Computed density and mean nearest-neighbour distance for crystals that contain silver

Calculations with PBEsol in VASP supply the density and mean nearest-neighbour distance of 9 crystals that contain silver, which the following table sets side by side. The mean atomic mass is simple arithmetic on the formula, not an output of the calculations. These calculations do not show whether all of these crystals can actually be made, and some of them exist only on paper.

```
crystal     structure  mean atomic mass (u)  density (g/cm³)  mean nearest-neighbour distance (Å)
AgGaS2         I4/mcm                 60.43              5.2                                 2.38
GaAg2BiO4       P-3m1                 69.80              7.9                                 2.09
TiAl5AgW2        Fmm2                 73.15              7.9                                 2.62
GaCu2AgSe4      I-42m                 77.57              5.9                                 2.39
Zn2CdAg       Heusler                 87.76              9.1                                 2.75
InAg2Sn        P4/mmm                112.32              9.2                                 3.05
Ba3Ag2            R-3                125.55              5.4                                 3.23
Ag2AuPd         P-6m2                129.78             13.3                                 2.81
AgPt             Pmmm                151.48             16.0                                 2.77
```

No crystal here has a mean nearest-neighbour distance above that of Ba3Ag2, 3.23 Å, and none falls below that of GaAg2BiO4, 2.09 Å. Where the mean nearest-neighbour distance is larger, the mean atomic mass tends to be higher too. With a mean nearest-neighbour distance of 3.05 Å, InAg2Sn outranks AgPt at 2.77 Å. Its mean atomic mass, however, comes out lower: 112.32 u for InAg2Sn against 151.48 u for AgPt. Similar mean nearest-neighbour distances do not guarantee similar mean atomic masses. Zn2CdAg has 2.75 Å and 87.76 u, while AgPt has 2.77 Å and 151.48 u.